Crystals of space group Pm: maximum atomic spin moment and density

This table contains calculated maximum atomic spin moment and density for 8 crystals of space group Pm. Method: PBEsol. Program: VASP 6.6.1.

| crystal | max. spin moment of an atom (μB) | density (g/cm³) |
|---|---|---|
| TaNbIr4Mo2Si4 | 0.344 | 13.0 |
| CoNiRhRu | 1.750 | 11.0 |
| CoAg4PdSn2 | 1.098 | 10.4 |
| FeCo2Ni2Pd3 | 2.871 | 10.4 |
| Fe3Co4Pd | 2.649 | 9.3 |
| Fe3Co2Ni3 | 2.462 | 9.0 |
| V3CoNi3Si | 0.431 | 7.6 |
| TiTaNbVO8 | 1.741 | 6.3 |

Of all entries, FeCo2Ni2Pd3 has the largest maximum atomic spin moment, 2.871 μB, and TaNbIr4Mo2Si4 the smallest maximum atomic spin moment, 0.344 μB. No clear relation between density and maximum atomic spin moment is seen in this table. The 3 crystals that contain iron have a mean maximum atomic spin moment of 2.661 μB, the remaining ones a mean of 1.073 μB.